## Comparing density of states near the Fermi level and work function in films with (10-10) faces

Here we have 6 films with (10-10) faces, and for each one the table lists the density of states near the Fermi level and work function, all calculated with PBEsol in GPAW 26.7.0. One thing to keep in mind is that the structures were relaxed beforehand with a different method, r2SCAN.

```
crystal         crystal structure    film  DOS within 0.2 eV of the Fermi level (states/eV per atom)  work function (eV)
BaAu5(10-10)               P6/mmm  16.0 Å                                                       0.35               4.443
Zr2TaC3(10-10)              P-3m1  11.2 Å                                                       0.40               3.633
NbN(10-10)              NiAs type  10.2 Å                                                       0.53               3.634
ZrTi2N3(10-10)              P-3m1   8.0 Å                                                       0.55               4.013
TiMoC2(10-10)                R-3m   5.3 Å                                                       0.56               4.202
NbS(10-10)              NiAs type  14.1 Å                                                       0.66               4.339
```

Of all the crystals here, BaAu5(10-10) gives the largest work function, 4.443 eV, and Zr2TaC3(10-10) the smallest work function, 3.633 eV. Here the density of states near the Fermi level doesn't say much about the work function, and the two don't line up in any clear way.